The electron affinity, band gap and surface energy of 8 films with (110) faces that contain oxygen were calculated with r2SCAN, using GPAW, and are given in the table.

```
crystal         crystal structure    film  electron affinity (eV)  band gap (eV)  surface energy (J/m²)
BaWO4(110)               I4_1/amd  11.3 Å                    2.67          4.664                   0.44
LuPO4(110)               I4_1/amd   4.8 Å                    2.85          4.939                   1.10
NaNO2(110)                   Imm2   9.1 Å                    3.11          2.884                   0.17
Ba2CaMoO6(110)              Fm-3m   8.8 Å                    3.12          2.170                   1.07
ZrSiO4(110)              I4_1/amd   4.7 Å                    3.73          4.353                   1.39
Nb2O5(110)                   C2/m   7.3 Å                    3.95          3.137                   0.68
Cd2Sn3O8(110)                C2/m  10.9 Å                    5.43          1.546                   1.17
TaRhO4(110)                I4_1md   7.1 Å                    6.07          0.731                   1.55
```

On the whole, electron affinity runs against band gap: the larger the band gap, the smaller the electron affinity, with exceptions. One exception: the band gap of ZrSiO4(110) is larger than that of NaNO2(110), 4.353 eV against 2.884 eV, yet its electron affinity, 3.73 eV, is larger than 3.11 eV. The largest electron affinity belongs to TaRhO4(110) (6.07 eV), the smallest electron affinity to BaWO4(110) (2.67 eV).